### Net spin moment per atom and band gap on the k-point mesh of crystals that contain vanadium

For 7 crystals that contain vanadium I computed the net spin moment per atom and band gap on the k-point mesh with r2SCAN. The calculations were carried out in VASP, and the table summarizes the results. Before these calculations, I had relaxed all structures with PBE+U. A gap below 0.1 eV counts as zero. The mean atomic mass follows from the formula and does not depend on the calculations.

<table>
<tr><th>crystal</th><th>net moment per atom (μB)</th><th>mean atomic mass (u)</th><th>gap on the k-point mesh (eV)</th></tr>
<tr><td>NaVCuO4 (P4_322)</td><td>0.142</td><td>28.8</td><td>0.2</td></tr>
<tr><td>NaV2Cr3O8 (Cm)</td><td>0.214</td><td>29.2</td><td>0.0</td></tr>
<tr><td>CaVAgF6 (P-31c)</td><td>0.222</td><td>34.8</td><td>1.1</td></tr>
<tr><td>K2VNiF8 (P2/c)</td><td>0.250</td><td>28.3</td><td>0.4</td></tr>
<tr><td>V3SnO7 (P2_1/m)</td><td>0.273</td><td>34.9</td><td>0.0</td></tr>
<tr><td>Cs2V2Bi2O7 (Imm2)</td><td>0.308</td><td>69.1</td><td>0.4</td></tr>
<tr><td>VInO2 (Fd-3m)</td><td>0.499</td><td>49.4</td><td>0.0</td></tr>
</table>

The calculated net spin moment per atom is smallest for NaVCuO4, with 0.142 μB, and largest for VInO2, with 0.499 μB. On the whole, the mean atomic mass rises with the net spin moment per atom: where the net spin moment per atom is larger, the mean atomic mass is mostly higher too. An exception is K2VNiF8: its net spin moment per atom of 0.250 μB is larger than that of NaV2Cr3O8 (0.214 μB), but its mean atomic mass is lower, 28.3 u compared with 29.2 u.